**Selected films with (110) faces: calculated mean nearest-neighbour distance and net spin moment per atom**

This table contains calculated mean nearest-neighbour distance and net spin moment per atom for 10 films with (110) faces. Method: PBEsol. Code: VASP.

| crystal | crystal structure | film | mean nearest-neighbour distance (Å) | net moment per atom (μB) |
|---|---|---|---|---|
| FeNi2SiGe2(110) | – | 8 Å, Fe at the surface | 2.325 | 0.51 |
| AlFe3Co2(110) | P4/mmm | 3.9 Å | 2.333 | 1.84 |
| AlFeCo2(110) | Heusler | 4.0 Å | 2.341 | 1.19 |
| Ni(110) | fcc | 11.0 Å | 2.394 | 0.64 |
| TiMnCo2(110) | – | 8 Å, Mn at the surface | 2.410 | 1.13 |
| Co4Rh(110) | I4/m | 11.9 Å | 2.410 | 1.54 |
| FeCo3(110) | Pmmm | 6.0 Å | 2.425 | 1.89 |
| MnRh(110) | CsCl type | 8.5 Å | 2.527 | 2.00 |
| MnAl2Cu(110) | P4/mmm | 5.9 Å | 2.535 | 0.68 |
| CoNiPt2(110) | – | 8 Å, Ni at the surface | 2.559 | 0.79 |

The net spin moment per atom does not follow the mean nearest-neighbour distance in any consistent way here. For the 3 members that contain nickel, the mean net spin moment per atom is 0.65 μB. For all other members it is 1.47 μB.

Extremes of net spin moment per atom: maximum 2.00 μB (MnRh(110)), minimum 0.51 μB (FeNi2SiGe2(110)). MnRh(110) and MnAl2Cu(110) have almost the same mean nearest-neighbour distance (2.527 Å and 2.535 Å) but clearly different net spin moment per atom (2.00 μB and 0.68 μB).